Computed mean nearest-neighbour distance, lattice parameter c and formation energy for crystals of space group Cc that contain nitrogen

Using PET-MAD-S 1.6 in UPET 0.3.1, we calculated the mean nearest-neighbour distance, lattice parameter c and formation energy of 8 crystals of space group Cc that contain nitrogen, and the results are collected in the table below. The mean atomic mass needs no calculation of this kind, as it follows from the formula alone.

| crystal | mean atomic mass (u) | mean nearest-neighbour distance (Å) | c (Å) | formation energy (eV/atom) |
|---|---|---|---|---|
| HfSi3Ge2N8 | 37.1 | 1.77 | 5.9240 | -0.96 |
| HfSi2N4 | 41.5 | 1.76 | 5.6898 | -1.31 |
| Si2GeN4 | 26.4 | 1.75 | 5.6738 | -0.85 |
| Si3Ge2SnN8 | 32.9 | 1.77 | 5.8868 | -0.64 |
| Si3Ge3N8 | 29.6 | 1.76 | 5.7703 | -0.73 |
| GaAl3N4 | 25.8 | 1.89 | 5.9278 | -1.41 |
| Ga3P2N | 47.5 | 2.10 | 6.2326 | -0.44 |
| Si5GeN8 | 23.2 | 1.73 | 5.6767 | -1.12 |

The lattice parameter c and the mean nearest-neighbour distance move together for most of these crystals, a larger lattice parameter c generally coming with a larger mean nearest-neighbour distance. One pair that breaks the pattern is Si5GeN8 and Si2GeN4. Although Si5GeN8 has a larger lattice parameter c (5.6767 Å, compared with 5.6738 Å for Si2GeN4), its mean nearest-neighbour distance is smaller (1.73 Å, compared with 1.75 Å). For lattice parameter c, Ga3P2N sits at the upper end of the table with 6.2326 Å and Si2GeN4 at the lower end with 5.6738 Å. Those 5 crystals that contain germanium come out at 5.7863 Å for the mean lattice parameter c, and the remaining crystals at 5.9501 Å.